The table lists minimum direct gaps for 10 crystals that contain tellurium, calculated with HSEsol in the unnamed plane-wave code. Structures had been relaxed with PBEsol before these calculations. The atomic mass column is taken from the chemical formula alone.

| crystal | mean atomic mass (u) | minimum direct gap (eV) |
|---|---|---|
| LaAgTeO (P3m1) | 98 | 0.26 |
| GaTlTe2 (I4/mcm) | 132 | 0.65 |
| Pb4Te2SeS (P2/m) | 149 | 0.78 |
| NaGaTe2 (I4/mcm) | 87 | 0.90 |
| GaCuTe2 (I-42d) | 97 | 1.29 |
| Zn4TeSe3 (R3m) | 78 | 1.43 |
| Na2LiCuTe2 (P-6m2) | 62 | 1.82 |
| Zn2CdTe3 (I-4m2) | 104 | 1.91 |
| Zn3TeO6 (R3) | 42 | 3.06 |
| WTeO6 (R-3) | 51 | 3.69 |

Crystals with a larger minimum direct gap mostly have a lower mean atomic mass. The trend fails for Zn2CdTe3 against NaGaTe2. Minimum direct gap: 1.91 eV and 0.90 eV. Mean atomic mass: 104 u and 87 u. So Zn2CdTe3 has the larger minimum direct gap, yet its mean atomic mass is higher.

Averaged over the 3 crystals that contain oxygen, the minimum direct gap is 2.34 eV. The remaining crystals average 1.25 eV. The largest minimum direct gap belongs to WTeO6 (3.69 eV), the smallest to LaAgTeO (0.26 eV).